## Band gaps of crystals of two elements: calculated values

The table lists the band gaps of 16 crystals of two elements, calculated with G0W0@LDA in ABINIT. Structural relaxation was done separately, with LDA, prior to these calculations. No calculation is needed for the mean atomic mass, which follows from the formula.

```
crystal             band gap (eV)  mean atomic mass (u)
LiF (wurtzite)             12.918                    13
CO2 (Fd-3m)                 6.733                    15
HfO2 (P4_2/nmc)             6.520                    70
GeO2 (Fd-3m)                6.268                    35
AlN (wurtzite)              6.044                    20
HfO2 (fluorite)             5.713                    70
ZrO2 (fluorite)             5.125                    41
TiO2 (P4_2/nmc)             3.837                    27
GaN (zinc blende)           3.279                    42
AlP (zinc blende)           2.395                    29
AgCl (rock salt)            2.382                    72
GaP (zinc blende)           2.275                    50
AlAs (zinc blende)          1.915                    51
InP (zinc blende)           1.386                    73
Cu2O (Pn-3m)                1.330                    48
Ag2O (Pn-3m)                1.089                    77
```

LiF has the largest band gap in the table, 12.918 eV, and Ag2O the smallest, 1.089 eV. As a rule, the band gap is smaller for the crystals whose mean atomic mass is higher. The tendency does not hold for HfO2 (P4_2/nmc) and AlP. Although HfO2 (P4_2/nmc) has the higher mean atomic mass, 70 u against 29 u, its band gap of 6.520 eV is larger than the 2.395 eV of AlP. For AlP 2.395 eV, GaP 2.275 eV, InP 1.386 eV, where one element moves down its group, each step lowers the band gap.